# Calculated effective electron mass and minimum direct gap of crystals that contain titanium

The following values of effective electron mass and minimum direct gap were calculated for 6 crystals that contain titanium with MS2, using GPAW. The geometries used here had been relaxed with r2SCAN. No calculation is involved in the mean atomic mass, which is determined by the formula.

| crystal | mean atomic mass (u) | electron mass (mₑ) | minimum direct gap (eV) |
|---|---|---|---|
| TiO2 (fluorite) | 26.62 | 0.847 | 2.25 |
| Mg2TiGeO6 (Cc) | 26.51 | 0.508 | 4.19 |
| CaTiO3 (cubic perovskite) | 27.19 | 0.580 | 2.81 |
| HfTiPb2O6 (P4mm) | 73.68 | 0.308 | 2.83 |
| TiSiO4 (P321) | 23.32 | 2.440 | 4.16 |
| TiSi2GeO8 (Imm2) | 25.39 | 1.386 | 2.29 |

Where the mean atomic mass is higher, the effective electron mass is usually smaller. TiO2 and Mg2TiGeO6 run against this tendency: TiO2 has the higher mean atomic mass (26.62 u against 26.51 u), yet its effective electron mass is larger (0.847 mₑ against 0.508 mₑ). The effective electron mass ranges from 0.308 mₑ for HfTiPb2O6 to 2.440 mₑ for TiSiO4.